**Computed densities of states near the Fermi level for crystals that contain silver**

We calculated the densities of states near the Fermi level of 16 crystals that contain silver with SCAN, using VASP 6.6.1, and collected the results in this table. The crystal structures were relaxed with PBE before these calculations. The mean atomic mass column comes straight from the chemical formula, not from the calculations.

\begin{tabular}{lrrr}
\hline
crystal & structure & DOS within 0.2 eV of the Fermi level (states/eV per atom) & mean atomic mass (u) \\
\hline
CoAgO2 & P4/mmm & 0.37 & 50 \\
LiAg & P3m1 & 0.33 & 57 \\
AlCo2Ag & P-6m2 & 0.52 & 63 \\
AlAg & WC type & 0.24 & 67 \\
TiCo2Ag & P-6m2 & 0.74 & 68 \\
MgAg3C & Pm-3m & 0.17 & 72 \\
Ta2Ag2P3Cl3 & Amm2 & 0.46 & 78 \\
Li2Ag2Sn2Sb3As & Fmm2 & 0.17 & 91 \\
SrAg4As2 & R-3m & 0.08 & 96 \\
Ga3Ag3Sn2 & Pmm2 & 0.37 & 96 \\
CuAg2Sn & P3m1 & 0.35 & 99 \\
SrAg4Sb2 & R-3m & 0.13 & 109 \\
Ag3Pd3Sn2 & Pmm2 & 0.39 & 110 \\
InAg & CsCl type & 0.38 & 111 \\
In2Ag & R3m & 0.37 & 113 \\
SrAg4Bi2 & R-3m & 0.14 & 134 \\
\hline
\end{tabular}

The highest density of states near the Fermi level in the table belongs to TiCo2Ag, at 0.74 states/eV per atom, and the lowest density of states near the Fermi level belongs to SrAg4As2, at 0.08 states/eV per atom. There is no clear connection between the density of states near the Fermi level and the mean atomic mass for these crystals. For the 3 crystals that contain cobalt, the mean density of states near the Fermi level comes to 0.54 states/eV per atom. The remaining crystals average 0.28 states/eV per atom.